The table holds calculated mean nearest-neighbour distance, density and density of states near the Fermi level. It covers 17 crystals of space group R3m that contain carbon. The method is PBEsol, and the program is CP2K. Mean atomic masses were not calculated by the method. They are taken from the formula.

| crystal | mean nearest-neighbour distance (Å) | density (g/cm³) | DOS within 0.2 eV of the Fermi level (states/eV per atom) | mean atomic mass (u) |
|---|---|---|---|---|
| NbSi4C5 | 1.91 | 3.964 | 0.25 | 26.5 |
| TaSi4C5 | 1.91 | 5.284 | 0.24 | 35.3 |
| NbSiC2 | 1.96 | 4.904 | 0.46 | 36.3 |
| Ti2Mo2CN3 | 2.11 | 7.248 | 0.50 | 42.7 |
| Zr2Si3Ge3C2 | 2.18 | 4.742 | 0.55 | 50.9 |
| Zr2Ti2CN3 | 2.19 | 6.337 | 0.34 | 41.5 |
| HfNbC | 2.20 | 10.575 | 0.63 | 94.5 |
| TiWSiC | 2.24 | 8.799 | 0.74 | 68.0 |
| TaWSiC | 2.26 | 12.616 | 0.68 | 101.2 |
| TaSi4Ge4C | 2.27 | 5.049 | 0.40 | 59.6 |
| Si3Sn2Pb2C3 | 2.29 | 6.883 | 0.23 | 77.2 |
| TaNbSiC | 2.31 | 9.379 | 0.65 | 78.5 |
| Si4Ge4PbC | 2.32 | 4.925 | 0.23 | 62.2 |
| Si4Ge4SnC | 2.35 | 4.236 | 0.12 | 53.4 |
| Hf5Ge2SnC2 | 2.37 | 9.735 | 0.48 | 118.0 |
| ZrHf2PC | 2.39 | 9.659 | 0.78 | 98.2 |
| GePb2C | 2.44 | 8.084 | 0.26 | 124.8 |

Where the mean nearest-neighbour distance is larger, the mean atomic mass is usually higher too. Si4Ge4SnC and HfNbC are one exception to this. The mean nearest-neighbour distance of Si4Ge4SnC is larger (2.35 Å against 2.20 Å). Its mean atomic mass is lower (53.4 u against 94.5 u).

The tendency also fails for Si4Ge4PbC and TaWSiC. Si4Ge4PbC has the larger mean nearest-neighbour distance of the two, with 2.32 Å compared to 2.26 Å. Its mean atomic mass of 62.2 u is nevertheless lower than the 101.2 u of TaWSiC. Zr2Si3Ge3C2 and HfNbC are close in mean nearest-neighbour distance (2.18 Å and 2.20 Å). They are far apart in mean atomic mass (50.9 u and 94.5 u).